We consider 9 crystals that contain boron. Their minimum direct gaps were calculated with CP2K at the PBE level and are listed below. Before the present calculations, all structures were relaxed with r2SCAN. The column with the mean atomic mass requires no calculation, since it is determined by the formula alone.

| crystal | minimum direct gap (eV) | mean atomic mass (u) |
|---|---|---|
| Al2In3BN6 (P3m1) | 0.640 | 41.1 |
| Ga2InBN4 (P3m1) | 0.902 | 40.1 |
| Al2InBN4 (P3m1) | 1.245 | 29.5 |
| Al2BAsP2 (Imm2) | 1.466 | 33.6 |
| Y3Al2BN6 (P3m1) | 1.984 | 34.6 |
| ScGaBN3 (P3m1) | 2.742 | 27.9 |
| AlB3N4 (P-4m2) | 3.498 | 14.4 |
| KSi2BO6 (P2_12_12_1) | 5.586 | 20.2 |
| NaBF4 (Cmcm) | 8.566 | 18.3 |

NaBF4 shows the largest minimum direct gap in the table (8.566 eV), while the smallest belongs to Al2In3BN6 (0.640 eV). The mean atomic mass and the minimum direct gap tend to move in opposite directions: where the mean atomic mass is higher, the minimum direct gap is usually smaller. An exception is Y3Al2BN6. Its mean atomic mass of 34.6 u exceeds the 29.5 u of Al2InBN4, but its minimum direct gap, 1.984 eV, is larger than that of Al2InBN4, 1.245 eV. Of the crystals in the table, 6 contain nitrogen. Their mean minimum direct gap is 1.835 eV, and that of the others 5.206 eV.